## Table of volume per atom, minimum direct gap and transverse speed of sound for crystals of space group I-4

For 19 crystals of space group I-4, the volume per atom, minimum direct gap and transverse speed of sound were calculated with PBE using VASP, and the results are given below. Calculations like these do not tell whether every listed crystal can be made. Some have never been made and exist only on paper.

```
crystal     volume per atom (Å³)  minimum direct gap (eV)  transverse speed of sound (km/s)
Ga2CdTe4                    33.7                      1.0                             1.686
ZnIn2Se4                    28.4                      1.0                             1.816
Sc2CdS4                     27.6                      2.6                             1.800
MgZnCd2Se4                  27.4                      1.1                             1.921
Ga2HgSe4                    27.2                      0.9                             1.789
ZnGa2Se4                    25.1                      1.4                             2.189
ZnAl2Se4                    24.8                      2.1                             2.412
ScAsO4                      23.1                      4.5                             1.914
Si9Sn                       21.7                      1.2                             4.453
Al5AsP4                     21.4                      2.0                             4.198
TiSiO4                      20.9                      4.2                             3.727
AlGa4P5                     20.9                      1.9                             3.705
Si9Ge                       20.7                      1.3                             4.852
Al2CuAgS4                   20.1                      1.6                             2.736
Si9C                        17.9                      1.1                             5.468
GaPO4                       15.6                      4.9                             2.604
LiCdPO4                     13.8                      3.7                             2.402
ScAl2InN4                   12.8                      2.7                             4.039
BPO4                        11.0                      7.4                             4.786
```

The highest transverse speed of sound in the table belongs to Si9C (5.468 km/s), the lowest to Ga2CdTe4 (1.686 km/s). As a tendency, volume per atom and transverse speed of sound move in opposite directions across these crystals. Si9Sn has a larger volume per atom than LiCdPO4 (21.7 Å³ against 13.8 Å³), yet its transverse speed of sound is higher: 4.453 km/s against 2.402 km/s. A mean transverse speed of sound of 4.625 km/s holds for the 4 crystals that contain silicon, and a mean of 2.666 km/s for all others.